The 8 crystals that contain zinc considered here were each calculated with PBEsol, using the unnamed plane-wave code, and their density, band gap and Poisson's ratio are collected in the table. It should be kept in mind that such calculations do not show whether every one of these crystals can be synthesised. Some are known only on paper.

```
crystal	density (g/cm³)	band gap (eV)	Poisson's ratio
HfZn3Al2Ga (C2/m)	6.7	0.0	0.251
Zn6TeSeS4 (P3m1)	4.8	0.2	0.306
SrZnGaPt (R3m)	7.8	0.0	0.316
Th3LaZn2 (Fmm2)	10.3	0.0	0.318
ZnMoN2 (P6_3/mmc)	8.1	0.2	0.318
ZnCd2Te3 (C2)	5.8	0.8	0.330
MgZnSeS (P3m1)	3.7	1.9	0.345
ZnF2 (Pbcn)	5.0	3.6	0.356
```

- On the whole, a larger band gap is accompanied by a higher Poisson's ratio.
- An exception is Zn6TeSeS4. Its band gap (0.2 eV) is larger than that of Th3LaZn2 (0.0 eV), yet its Poisson's ratio, 0.306, is lower than the 0.318 of Th3LaZn2.
- ZnF2 shows the highest Poisson's ratio in the set, 0.356, while the lowest Poisson's ratio, 0.251, is found for HfZn3Al2Ga.